# Selected crystals of space group R3 and their calculated lattice parameter a, elastic constant C13 and band gap

Calculations with LDA in the unnamed code provided the lattice parameter a, elastic constant C13 and band gap of the 8 crystals of space group R3 collected in the following table.

| crystal | a (Å) | C13 (GPa) | band gap (eV) |
|---|---|---|---|
| YSc2AlO6 | 5.246 | 126.1 | 4.409 |
| ScAl2GaO6 | 4.907 | 133.3 | 4.714 |
| ScAlGa2O6 | 4.971 | 139.8 | 3.979 |
| ScAlGa2S6 | 6.131 | 64.4 | 1.274 |
| ScAlGa2Se6 | 6.465 | 53.0 | 0.625 |
| Si11C | 6.347 | 41.0 | 0.194 |
| Si11Ge | 6.603 | 38.5 | 0.269 |
| Na2Li2Ta3NbO12 | 5.269 | 82.6 | 3.300 |

Crystals with a larger lattice parameter a generally have a lower elastic constant C13, although the relation is not strict. ScAlGa2O6 and ScAl2GaO6 do not follow the tendency. The lattice parameter a is 4.971 Å for ScAlGa2O6 and 4.907 Å for ScAl2GaO6, so larger for ScAlGa2O6, while the elastic constant C13 of ScAlGa2O6 (139.8 GPa) is higher than that of ScAl2GaO6 (133.3 GPa). YSc2AlO6 and Na2Li2Ta3NbO12 have nearly the same lattice parameter a, 5.246 Å and 5.269 Å, yet their elastic constants C13 differ clearly, at 126.1 GPa and 82.6 GPa.